Crystals of space group Pm: transverse speed of sound, shear modulus and longitudinal speed of sound

Listed: 9 crystals of space group Pm, with their transverse speed of sound, shear modulus and longitudinal speed of sound from PET-OMat-S calculations in UPET 0.3.1.

| crystal | transverse speed of sound (km/s) | shear modulus (GPa) | longitudinal speed of sound (km/s) |
|---|---|---|---|
| CoNi3B4 | 3.9 | 111.66 | 7.57 |
| Hf3W3Mo2N8 | 3.8 | 191.28 | 6.55 |
| Al2Ga4P3N3 | 3.8 | 58.41 | 6.61 |
| Co4SiGe3 | 2.7 | 57.98 | 5.50 |
| VPd2PtSi4 | 2.7 | 57.05 | 5.31 |
| NiCu5Sn2 | 2.3 | 45.79 | 4.43 |
| AlGa3InSb5 | 2.2 | 24.70 | 3.82 |
| Al3In5Sb6AsP | 2.2 | 23.00 | 3.91 |
| Pt8Si3Ge | 1.6 | 38.71 | 3.79 |

The transverse speed of sound tends to be higher where the shear modulus is higher. Counterexample: Pt8Si3Ge and Al3In5Sb6AsP. Shear modulus: 38.71 GPa and 23.00 GPa. Transverse speed of sound: 1.6 km/s and 2.2 km/s. So Pt8Si3Ge has the higher shear modulus and yet the lower transverse speed of sound. Al2Ga4P3N3 and Co4SiGe3: shear modulus 58.41 GPa and 57.98 GPa, transverse speed of sound 3.8 km/s and 2.7 km/s. Almost equal in the one, clearly apart in the other.